The numbers in this table are calculated, not measured: minimum direct gaps for 11 crystals of space group P2_1/m, from HSE06@PBE runs in GPAW. All geometries had been relaxed with PBEsol before this step. The mean atomic mass is not a calculated result. It follows directly from the formula.

\begin{tabular}{lrr}
\hline
crystal & mean atomic mass (u) & minimum direct gap (eV) \\
\hline
GeSnO2 & 55.83 & 2.6 \\
GeSO3 & 30.54 & 4.5 \\
K2SiSnCO7 & 29.08 & 5.2 \\
Y2Si2O7 & 31.45 & 7.2 \\
SrSn2O3 & 62.17 & 2.6 \\
CsPH2O4 & 28.74 & 7.3 \\
HfSnO4 & 60.20 & 4.4 \\
KBrO3 & 33.40 & 5.7 \\
CdPbO2 & 87.90 & 1.8 \\
Ge2SnN4 & 45.71 & 2.5 \\
BaHfAl2O6 & 46.58 & 4.0 \\
\hline
\end{tabular}

On the whole, crystals with a larger minimum direct gap have a lower mean atomic mass, though not every pair follows this. Compare HfSnO4 with Ge2SnN4: minimum direct gap is 4.4 eV and 2.5 eV, mean atomic mass is 60.20 u and 45.71 u. So HfSnO4 has the larger minimum direct gap but the higher mean atomic mass. Of all crystals in the table, CsPH2O4 has the largest minimum direct gap (7.3 eV) and CdPbO2 the smallest minimum direct gap (1.8 eV).